Volume per atom and effective hole mass for crystals that contain sulfur

The table lists volume per atom and effective hole mass for 11 crystals that contain sulfur, calculated with LDA in CP2K 2026.2.

```
crystal              volume per atom (Å³)  hole mass (mₑ)
Na3BS3 (C2/c)                      19.264             1.6
Ti3Si4SnS16 (I-4m2)                20.797             1.0
Mo2Se3S (P-3m1)                    18.973             0.9
MoSeS (Pm)                         18.294             0.8
Mg3Cd2Se2S3 (R3m)                  24.521             0.5
ZnS (P6_3mc)                       18.708             0.4
Ga4SeS3 (Cm)                       21.351             0.3
Al4TeSe2S (P3m1)                   24.655             0.3
ZrSnSe2S2 (P3m1)                   22.720             0.3
Cd3Se2S (Imm2)                     26.443             0.1
Cd4Te2SeS (P-42m)                  29.563             0.1
```

The largest volume per atom belongs to Cd4Te2SeS (29.563 Å³), the smallest to MoSeS (18.294 Å³). By and large, the crystals with the larger volume per atom are those with the smaller effective hole mass.

Na3BS3 and MoSeS break the pattern. The volume per atom of Na3BS3 is larger (19.264 Å³ against 18.294 Å³), but its effective hole mass is larger (1.6 mₑ against 0.8 mₑ). The volume per atom of Na3BS3 (19.264 Å³) is close to that of Mo2Se3S (18.973 Å³). Their effective hole masses, 1.6 mₑ and 0.9 mₑ, are not.